## Computed effective hole mass and density across crystals that contain zinc

The table below lists the effective hole mass and density of 18 crystals that contain zinc, all calculated with r2SCAN in VASP 6.6.1.

| crystal | hole mass (mₑ) | density (g/cm³) |
|---|---|---|
| Zn4Cd3O7 (Imm2) | 0.29 | 6.2 |
| Na2Zn2O3 (P4_32_12) | 1.01 | 4.2 |
| Mg5ZnO6 (P-6m2) | 2.88 | 3.6 |
| ZnCd3Si2Ge2O12 (P1) | 1.75 | 6.9 |
| ZnSnPbSe3 (P3m1) | 0.53 | 5.4 |
| Mg3Zn3Cd2Te8 (Cmm2) | 0.32 | 4.9 |
| Mg3Zn3Se4S2 (P-4m2) | 0.53 | 3.9 |
| ZnInSiN3 (Cc) | 0.81 | 5.8 |
| MgZnCd2S4 (P3m1) | 0.53 | 4.0 |
| MgZnO2 (P-4m2) | 0.92 | 4.3 |
| ZnCr2S4 (spinel) | 1.97 | 4.0 |
| Zn2BeSeS2 (P3m1) | 0.40 | 4.1 |
| CaZn2CdO4 (P3m1) | 1.67 | 5.0 |
| Zn3Cd2SeS4 (R3m) | 0.37 | 4.6 |
| Zn3PbTe2Se2 (Pm) | 0.54 | 5.9 |
| Zn3Cd3Te5Se (P3m1) | 0.29 | 5.6 |
| Mg7Zn2CdSe4S6 (P1) | 0.82 | 3.3 |
| ZnGe2O5 (P-1) | 2.67 | 5.8 |

At the top of the range, the density of ZnCd3Si2Ge2O12 is highest, at 6.9 g/cm³. At the bottom sits Mg7Zn2CdSe4S6, with 3.3 g/cm³. In this table, the density and the effective hole mass show no clear relation to each other. The density hardly separates Zn3PbTe2Se2 from ZnGe2O5 (5.9 g/cm³ against 5.8 g/cm³), while the effective hole mass does, at 0.54 mₑ and 2.67 mₑ. Of all the crystals, 6 contain sulfur. Their mean density is 4.0 g/cm³, against 5.3 g/cm³ for the remaining ones.

The calculations cover every crystal listed, but they don't show whether each one can be made, and some exist only on paper so far.